# Density, lattice parameter a and net spin moment per atom calculated for crystals of space group Fm-3m that contain oxygen

I calculated the density, lattice parameter a and net spin moment per atom of 11 crystals of space group Fm-3m that contain oxygen with PBEsol, using Quantum ESPRESSO, and collected the results in the following table.

```
crystal,density (g/cm³),a (Å),net moment per atom (μB)
Ca2TiMnO6,4.312,7.546,0.30
Sr2MnFeO6,5.791,7.595,0.68
Ca2NiWO6,6.018,7.731,0.20
Sr2TiReO6,7.032,7.815,0.02
Ba2FeCuO6,6.747,7.843,0.35
NiMoPb2O6,9.100,7.859,0.20
BaSrRu2O6,7.051,7.899,0.32
Ba2NbRuO6,7.183,8.052,0.10
Ba2FeWO6,7.745,8.059,0.40
Ba2VSbO6,6.841,8.080,0.20
Ba2MnWO6,7.445,8.162,0.50
```

When the crystals were compared, those with a larger lattice parameter a mostly also had a higher density. An exception to this was Ba2VSbO6: its lattice parameter a (8.080 Å) was larger than that of NiMoPb2O6 (7.859 Å), but its density (6.841 g/cm³) was lower than that of NiMoPb2O6 (9.100 g/cm³). Ba2FeCuO6 (7.843 Å) and NiMoPb2O6 (7.859 Å) were nearly matched in lattice parameter a, but not in density, where Ba2FeCuO6 had 6.747 g/cm³ and NiMoPb2O6 had 9.100 g/cm³.